This table gives minimum optical phonon frequency and density for 13 crystals that contain magnesium. Calculations done in UPET at the PET-OMat-S level.

| crystal | structure | min. optical phonon at Γ (cm⁻¹) | density (g/cm³) |
|---|---|---|---|
| MgTa2PbN4 | I-4m2 | -146.7 | 11.178 |
| MgCu2WO6 | R3 | -100.7 | 6.575 |
| MgZnSn | half-Heusler | 135.6 | 5.130 |
| Mg2Zn3CdO6 | R3 | 78.1 | 4.818 |
| Mg2ScSe3F | P-6m2 | 80.9 | 4.408 |
| Mg2Sn3SeS4 | Imm2 | -84.8 | 4.401 |
| Mg3CdSi2Ge2N8 | P1 | 125.2 | 4.382 |
| NaMgCuTe2 | P-4m2 | 35.9 | 4.302 |
| MgCuSe2 | Pmn2_1 | 43.5 | 4.295 |
| MgTiO3 | R3c | 225.7 | 3.793 |
| Mg7Te5Se2 | R3m | 19.9 | 3.551 |
| Mg2Zn3SeS4 | R3m | 38.5 | 3.407 |
| Mg2ScTaS6 | Fm-3m | -206.9 | 3.383 |

The density of MgTa2PbN4 is the highest here, 11.178 g/cm³. That of Mg2ScTaS6 is the lowest, 3.383 g/cm³. Density and minimum optical phonon frequency do not follow each other here in any clear way. Density is almost equal for Mg2Zn3SeS4 and Mg2ScTaS6, at 3.407 g/cm³ and 3.383 g/cm³. But minimum optical phonon frequency is 38.5 cm⁻¹ for Mg2Zn3SeS4 and -206.9 cm⁻¹ for Mg2ScTaS6. In the phonon table, a negative frequency stands for an imaginary one. Such a mode means the structure is unstable as given. Whether each of these crystals can be made is open. These calculations don't answer it, and some crystals exist only on paper.